**Crystals of space group C2/m that contain silicon: band gaps**

The table holds calculated band gaps. It covers 13 crystals of space group C2/m that contain silicon. The calculations used LAK in VASP. The crystal structures were relaxed beforehand with a different method, PBEsol. Unlike the other columns, the mean atomic mass follows from the formula.

```
crystal    band gap (eV)  mean atomic mass (u)
W2MoSi6            0.000                 70.24
NbW3Si8            0.000                 72.43
W3MoSi8            0.000                 72.68
VW3Si8             0.000                 68.93
SiSnPb             0.000                118.00
SiSnC              0.000                 52.94
WSi2GeO8           0.229                 36.72
SiGeSn             0.457                 73.14
Si3Ge2             0.955                 45.90
Cd4SiSnO8          0.989                 51.74
Zn4SiSnO8          2.128                 38.31
Mg4ZrSiO8          3.897                 24.61
Sc2Si2O7           5.161                 23.46
```

There is a negative tendency. Where the band gap is larger, the mean atomic mass is mostly lower. Compare SiGeSn and SiSnC. The band gap of SiGeSn is larger: 0.457 eV against 0.000 eV. But its mean atomic mass is higher: 73.14 u against 52.94 u. Cd4SiSnO8 is also an exception. Its band gap is larger than that of WSi2GeO8, 0.989 eV against 0.229 eV. Yet its mean atomic mass is higher: 51.74 u against 36.72 u. Split the table. The 5 crystals that contain oxygen average 2.481 eV in band gap. The others average 0.176 eV.